For 8 elemental crystals, density and volume per atom were computed at the r2SCAN level using the unnamed code and are summarized in the table.

| crystal | structure | density (g/cm³) | volume per atom (Å³) |
|---|---|---|---|
| C | C2 | 3.5 | 5.65 |
| Hf | P6_3/mmc | 13.2 | 22.52 |
| Cu | Cmcm | 8.8 | 11.99 |
| Co | Fd-3m | 8.7 | 11.30 |
| Ti | I4/mmm | 4.6 | 17.19 |
| Ir | Pm-3m | 19.2 | 16.61 |
| Cl | hcp | 2.7 | 22.00 |
| Co | hcp | 9.2 | 10.63 |

- No clear relation between volume per atom and density is apparent in this set.
- Density equals the mean atomic mass divided by the volume per atom. With mass in u and volume in Å³, the quotient is multiplied by 1.6605 to give g/cm³.
- Hf has the largest volume per atom in the table (22.52 Å³), and C has the smallest volume per atom (5.65 Å³).